This section looks at 12 point defects in crystals that contain arsenic. For each of them, the change in volume per atom and distance to the site's neighbours were calculated with PBEsol, using VASP 6.6.1.

| crystal | crystal structure | defect | change in volume (%) | mean distance to neighbours (Å) |
|---|---|---|---|---|
| Al3Ga2InAs6 | Cm | Sn-doped, cell of 24 atoms | 2.627 | 2.6493 |
| GaInAs2 | Cm | 25% Ge | 1.712 | 2.5127 |
| GaIn5As6 | P-4m2 | Sn-doped, cell of 48 atoms | 1.281 | 2.6766 |
| In5As4P | R3m | Se-doped, cell of 30 atoms | 1.041 | 2.7410 |
| Al3AsP2 | C222 | Ga-doped, cell of 24 atoms | −0.119 | 2.3908 |
| SrCu4As2 | R-3m | 12.5% Si | −0.189 | 2.6813 |
| Ga3In2Sb4As | Cm | 16.7% Ge | −0.378 | 2.6251 |
| Al2In3As5 | Cm | P-doped, cell of 30 atoms | −0.717 | 2.5067 |
| Al5InSb3As3 | P3m1 | Si-doped, cell of 48 atoms | −0.943 | 2.4266 |
| Ga3In3Sb2As4 | P3m1 | Ge-doped, cell of 36 atoms | −1.510 | 2.4369 |
| GaBAsP | R3m | S-doped, cell of 28 atoms | −1.745 | 2.2299 |
| Al4BSbAs4 | Cm | Be-doped, cell of 30 atoms | −2.368 | 2.3703 |

The largest change in volume per atom is found for Sn-doped Al3Ga2InAs6 and the smallest for Be-doped Al4BSbAs4, with values of 2.627 % and −2.368 %. On the whole, the distance to the site's neighbours tends to be larger where the change in volume per atom is larger.

An exception is GaInAs2 with 25% Ge: its change in volume per atom is larger than that of SrCu4As2 with 12.5% Si (1.712 % against −0.189 %), yet its distance to the site's neighbours is smaller (2.5127 Å against 2.6813 Å). Taking only the 4 crystals that contain antimony, the mean change in volume per atom comes out as −1.300 %, compared with 0.486 % for the remaining ones.